Table of outward shift of the neighbours, gap between filled and empty levels and maximum shift of a host atom for a set of point defects in crystals that contain silicon

The table below lists the outward shift of the neighbours, gap between filled and empty levels and maximum shift of a host atom of 11 point defects in crystals that contain silicon, all calculated with PBEsol in VASP.

```
crystal   crystal structure                                                                        defect  mean outward shift of neighbours (Å)  gap between filled and empty levels (eV)  max. shift of a host atom (Å)
In2Si2O7               C2/m                                     O vacancy (site 1 of 3), cell of 32 atoms                                  0.15                                     2.454                            0.7
Si9Ge                   R3m                                    Si vacancy (site 3 of 9), cell of 29 atoms                                 -0.34                                     0.000                            0.5
SiC                  P6_3mc                                    Si vacancy (site 3 of 3), cell of 47 atoms                                  0.25                                     0.425                            0.3
Si2GeN4                  Cc                                    Si vacancy (site 1 of 2), cell of 27 atoms                                  0.17                                     0.000                            0.3
SnSiO4                 Cmmm  Si-on-Sn antisite, +1.5% biaxial strain in the (001) plane, cell of 24 atoms                                 -0.16                                     1.836                            0.2
SiSn3O8                Immm                           O vacancy (next to 1 Si and 2 Sn), cell of 35 atoms                                 -0.05                                     1.531                            0.2
Si8GeSn3                 Cm                             Sn-on-Si antisite (site 4 of 8), cell of 36 atoms                                  0.17                                     0.000                            0.2
Si3Ge3N8                 Pm                                     N vacancy (site 6 of 8), cell of 27 atoms                                 -0.05                                     0.000                            0.2
Si                  diamond                                                  Si vacancy, cell of 53 atoms                                 -0.18                                     0.000                            0.2
Al4SiO8                C2/m                                    O vacancy (next to 3 Al), cell of 25 atoms                                 -0.05                                     3.633                            0.2
Si5Ge2                 Imm2                             Si-on-Ge antisite (site 3 of 4), cell of 28 atoms                                 -0.03                                     0.331                            0.0
```

In this table, the maximum shift of a host atom and the outward shift of the neighbours show no clear relation to each other. Among these crystals, the Si vacancy in SiC has the largest outward shift of the neighbours, at 0.25 Å, while the Si vacancy in Si9Ge has the smallest outward shift of the neighbours, at -0.34 Å.